### Calculated density of states near the Fermi level and maximum atomic spin moment of point defects in crystals that contain iron

The table lists the density of states near the Fermi level and maximum atomic spin moment of 8 point defects in crystals that contain iron. All values were calculated with PBE in SIESTA. The crystal structures were relaxed with PBEsol before these calculations.

```
crystal     crystal structure                                     defect  DOS within 0.4 eV of the Fermi level (states/eV per atom)  max. spin moment of an atom (μB)
Fe4N                    Pm-3m                                    12.5% O                                                       0.94                              2.91
Fe6PdPt                P4/mmm                                   8.33% Ru                                                       1.07                              2.78
Fe2Co3Ni3               P-4m2                                   16.7% Al                                                       0.85                              2.78
FeNi2                  I4/mmm                                     20% Co                                                       0.94                              2.68
Fe4CoNi2Pt             P4/mmm                 Ga-doped, cell of 32 atoms                                                       0.82                              2.63
Fe3N                   P6_322                                      25% C                                                       0.79                              2.07
FeNiP                   P-62m                                   16.7% As                                                       0.65                              1.49
FeNiB2                 P2_1/m  B vacancy (site 2 of 2), cell of 31 atoms                                                       0.50                              1.15
```

In the table, the density of states near the Fermi level ranges from 0.50 states/eV per atom for the B vacancy in FeNiB2 to 1.07 states/eV per atom for Fe6PdPt with 8.33% Ru. So Fe6PdPt with 8.33% Ru has the highest density of states near the Fermi level and the B vacancy in FeNiB2 the lowest density of states near the Fermi level. There is a trend in the table. Crystals with a larger maximum atomic spin moment tend to have a higher density of states near the Fermi level.

Compare Fe4N with 12.5% O with Fe6PdPt with 8.33% Ru. The maximum atomic spin moment is larger for Fe4N with 12.5% O (2.91 μB) than for Fe6PdPt with 8.33% Ru (2.78 μB). But the density of states near the Fermi level of Fe4N with 12.5% O (0.94 states/eV per atom) is lower than that of Fe6PdPt with 8.33% Ru (1.07 states/eV per atom). Of the crystals in the table, 5 contain nickel. On average, their density of states near the Fermi level is 0.75 states/eV per atom. For the remaining ones it is 0.93 states/eV per atom.